Calculated values only: band gaps of 9 crystals that contain fluorine, obtained with ABINIT at the G0W0@PBE level. Geometries come from an earlier relaxation with PBE. The mean atomic mass is not a calculated result. It follows directly from the formula.

```
crystal           structure  band gap (eV)  mean atomic mass (u)
NaF               rock salt          10.41                  21.0
ScF3              ReO3 type          10.92                  25.5
KZnF3      cubic perovskite           7.03                  32.3
SrF2               fluorite           9.99                  41.9
SbF3                  Fm-3m           4.79                  44.7
SrClF                P4/nmm           8.74                  47.4
BiF3                  Fm-3m           5.57                  66.5
CsHgF3     cubic perovskite           2.24                  78.1
La2BiClF2              P4mm           0.44                  93.4
```

At 10.92 eV, the band gap of ScF3 is the largest in the set, while La2BiClF2 sits at the bottom with 0.44 eV. Broadly, where the band gap is larger, the mean atomic mass is lower. Not every pair fits. ScF3 has 10.92 eV for the band gap and NaF has 10.41 eV, but the mean atomic mass of ScF3 (25.5 u) is higher than that of NaF (21.0 u).